Calculated lattice parameter a and formation energy for crystals of space group Pmn2_1 that contain germanium

The table lists 11 crystals of space group Pmn2_1 that contain germanium with their lattice parameter a and formation energy, calculated with LDA in GPAW.

| crystal | a (Å) | formation energy (eV/atom) |
|---|---|---|
| SiGe2 | 3.9280 | 0.020 |
| Pt2SiGe | 3.6061 | -0.611 |
| NiPtGe2 | 3.5661 | -0.432 |
| NiPdGe2 | 3.4870 | -0.415 |
| NiIrSiGe | 3.4840 | -0.516 |
| NiPtSiGe | 3.4717 | -0.524 |
| Si2GeC | 3.3630 | 0.160 |
| NiPdSiGe | 3.3612 | -0.484 |
| MoSiGe | 3.3566 | -0.390 |
| CoNiSiGe | 3.2001 | -0.506 |
| NiRuSiGe | 3.0575 | -0.486 |

The lattice parameter a ranges from 3.0575 Å for NiRuSiGe to 3.9280 Å for SiGe2. No clear link between formation energy and lattice parameter a can be seen in these values.